Calculations with AM05 in VASP 6.6.1 gave the Young's modulus, minimum optical phonon frequency and formation energy of 10 crystals of three elements shown in the table.

\begin{tabular}{lrrrr}
\hline
crystal & structure & Young's modulus (GPa) & min. optical phonon at Γ (cm⁻¹) & formation energy (eV/atom) \\
\hline
ZrPdGe & half-Heusler & 157.1 & 188.0 & -0.8053 \\
ThNiSn & half-Heusler & 136.2 & 149.3 & -0.6965 \\
ThPtSn & half-Heusler & 123.5 & 113.5 & -1.0470 \\
ThPdSn & half-Heusler & 118.8 & 133.4 & -0.8751 \\
Al3SbAs2 & I-4m2 & 89.5 & 69.2 & -0.2646 \\
In3Sb2P & Imm2 & 61.4 & 38.2 & -0.1068 \\
SrMgTe2 & P4/mmm & 57.4 & -52.9 & -1.1243 \\
AlAgTe2 & P3m1 & 47.4 & 57.9 & -0.1997 \\
KLi2Sb & Heusler & 37.9 & 121.0 & -0.4714 \\
KAg2Sb & Heusler & 27.3 & 45.3 & 0.0680 \\
\hline
\end{tabular}

Young's modulus ranges from 27.3 GPa for KAg2Sb to 157.1 GPa for ZrPdGe. A higher Young's modulus mostly goes with a higher minimum optical phonon frequency. In3Sb2P departs from the tendency relative to KLi2Sb: Young's modulus 61.4 GPa against 37.9 GPa, minimum optical phonon frequency 38.2 cm⁻¹ against 121.0 cm⁻¹. Its minimum optical phonon frequency is thus lower although its Young's modulus is higher. Series with one element changing down a group: ThNiSn 136.2 GPa, ThPdSn 118.8 GPa, ThPtSn 123.5 GPa. Young's modulus is not monotonic. Negative values in the phonon frequency table denote imaginary frequencies. A structure with an imaginary frequency is not stable in the given form.